16 crystals that contain copper, each with its minimum optical phonon frequency, elastic constant C11, elastic constant C44 and elastic constant C12. The numbers come from my PET-OMat-S calculations in UPET.

| crystal | structure | min. optical phonon at Γ (cm⁻¹) | C11 (GPa) | C44 (GPa) | C12 (GPa) |
|---|---|---|---|---|---|
| Al2CuRh | P4mm | 135.2 | 123 | 84.8 | 161 |
| NaVCuN2 | P-4m2 | 93.9 | 173 | 10.1 | 95 |
| Mn6FeCu | Pm-3 | 140.6 | 285 | 68.3 | 36 |
| Ti4Al3CoCu8 | P4/mmm | 47.6 | 134 | 93.1 | 121 |
| Cu2HgSiSe4 | I-4 | 39.8 | 76 | 31.2 | 46 |
| Cu4Ag3 | I4/mmm | 63.7 | 135 | 53.0 | 89 |
| Mn6AlCuC2 | P4/mmm | 121.8 | 285 | 60.4 | 60 |
| Ga6CuPt | P-6m2 | −48.1 | 48 | 0.1 | 118 |
| TiNbCu3 | I4mm | 120.9 | 159 | 74.0 | 147 |
| In3CuAu2Sn6 | P-3m1 | 21.0 | 48 | 11.2 | 31 |
| MgCuO2 | P3m1 | 98.4 | 127 | 70.7 | 143 |
| MgCuPI | P4/mmm | −111.5 | 86 | 22.2 | 84 |
| Al2CuIr | P6_3mc | 58.0 | 234 | 33.2 | 104 |
| Al3CuAs2Se2 | P-4m2 | 60.8 | 120 | 44.2 | 28 |
| Ti2CuRh | P4mm | 144.2 | 185 | 88.5 | 126 |
| Cu2AuSn | F-43m | 86.0 | 79 | 10.3 | 109 |

Of all entries, Ti2CuRh has the highest minimum optical phonon frequency (144.2 cm⁻¹) and MgCuPI the lowest (−111.5 cm⁻¹). Crystals with a higher elastic constant C11 mostly have a higher minimum optical phonon frequency too. One exception: Al2CuIr has a higher elastic constant C11 than Al2CuRh, 234 GPa against 123 GPa, but its minimum optical phonon frequency is lower, 58.0 cm⁻¹ against 135.2 cm⁻¹. I report imaginary phonon frequencies as negative numbers here. Any such entry shows that the structure is not stable as given. Not all of these crystals are known to be makeable. Some are only hypothetical, and calculations like these do not settle the question.